### The gap between filled and empty levels, outward shift of the neighbours and maximum shift of a host atom of sulfur vacancies in crystals that contain sulfur

Calculations with PBEsol in the unnamed plane-wave code gave the gap between filled and empty levels, outward shift of the neighbours and maximum shift of a host atom of 14 sulfur vacancies in crystals that contain sulfur, which are collected in the table below.

```
crystal      crystal structure                                                                  defect  gap between filled and empty levels (eV)  mean outward shift of neighbours (Å)  max. shift of a host atom (Å)
Mg7ZnS8                   Cmmm                               S vacancy (site 2 of 3), cell of 31 atoms                                     1.691                                  -0.1                            1.1
AlIn3S6                     R3                               S vacancy (site 1 of 2), cell of 29 atoms                                     0.701                                  -0.1                            1.1
SiSnSe2S2                   C2      S vacancy, +3% biaxial strain in the (001) plane, cell of 29 atoms                                     1.508                                  -0.2                            0.6
CdS                        R3m   S vacancy, −0.75% biaxial strain in the (111) plane, cell of 31 atoms                                     1.742                                  -0.3                            0.6
ZnCd3S4                  P-43m                                             S vacancy, cell of 31 atoms                                     1.864                                  -0.3                            0.6
Zn3Cd4SeS6                 R3m                               S vacancy (site 6 of 6), cell of 41 atoms                                     0.805                                  -0.4                            0.5
Ge2SeS                       –                                      S vacancy, sheet, cell of 31 atoms                                     0.597                                  -0.3                            0.5
Ca4ZrHf3S12                 Pm                             S vacancy (site 10 of 12), cell of 39 atoms                                     0.000                                   0.4                            0.4
Sn2SeS                    R-3m                                             S vacancy, cell of 31 atoms                                     0.000                                  -0.1                            0.2
Ta4SeS3N4                 I4mm           S vacancy (next to 4 N, 2 S, 2 Se and 5 Ta), cell of 23 atoms                                     0.000                                  -0.1                            0.2
FeS2                      Pnnm                                             S vacancy, cell of 23 atoms                                     0.000                                   0.0                            0.2
Mg2SeS                    C2/m  S vacancy, −2.4% biaxial strain in the (11-20) plane, cell of 71 atoms                                     1.071                                  -0.1                            0.1
Pb2SeS                    P2/m                               S vacancy (site 1 of 2), cell of 23 atoms                                     0.000                                  -0.1                            0.1
Pb4Se3S                   Pmmm                                             S vacancy, cell of 31 atoms                                     0.000                                   0.0                            0.0
```

The maximum shift of a host atom and the gap between filled and empty levels generally rose together: a larger maximum shift of a host atom mostly went with a larger gap between filled and empty levels. Compared with the S vacancy in Mg2SeS, the S vacancy in Ca4ZrHf3S12 had a larger maximum shift of a host atom, 0.4 Å against 0.1 Å, and yet a smaller gap between filled and empty levels, 0.000 eV against 1.071 eV, contrary to the tendency. Averaged over the 3 crystals that contain cadmium, the gap between filled and empty levels was 1.470 eV, and over the remaining ones 0.506 eV.